Below are 12 films that contain lead with their electron affinity, surface energy and band gap, all computed with PBEsol using GPAW 26.7.0.

| crystal | crystal structure | film | electron affinity (eV) | surface energy (J/m²) | band gap (eV) |
|---|---|---|---|---|---|
| PbSnS2(110) | P4/mmm | 5.8 Å | 3.03 | 0.1 | 1.3 |
| SnPbTe2(11-20) | R-3m | 4.5 Å | 3.74 | 0.3 | 0.8 |
| Pb3TeSe2(010) | P2_1/m | 4.4 Å | 3.47 | 0.3 | 1.3 |
| CdPbSeS(11-20) | R3m | 4.2 Å | 3.56 | 0.3 | 1.6 |
| PbF2(001) | P2_12_12_1 | 16.1 Å | 2.43 | 0.3 | 4.0 |
| Pb2O3(010) | Cmcm | 16.6 Å | 4.16 | 0.3 | 1.1 |
| Pb6Te3Se2S(010) | C2/m | 13.2 Å | 4.04 | 0.4 | 0.7 |
| SnPb2TeSe2(010) | Immm | 13.1 Å | 3.77 | 0.4 | 0.3 |
| PbCl2(100) | Pnma | 7.5 Å | 2.95 | 0.4 | 2.8 |
| Ge3Pb(11-20) | P3m1 | 4.2 Å | 4.30 | 0.6 | 0.4 |
| MgPbO2(100) | P4/nmm | 4.0 Å | 2.94 | 0.7 | 1.9 |
| SrHf2PbO6(100) | I-42m | 5.7 Å | 1.37 | 1.1 | 3.7 |

Sorting by electron affinity roughly reverses the order by band gap, with smaller band gaps mostly among crystals of larger electron affinity. Not every pair fits. Although the electron affinity of Pb2O3(010) is larger than that of SnPb2TeSe2(010) (4.16 eV, 3.77 eV), its band gap, 1.1 eV, is larger than the 0.3 eV of SnPb2TeSe2(010). The band gap ranges from 0.3 eV for SnPb2TeSe2(010) to 4.0 eV for PbF2(001).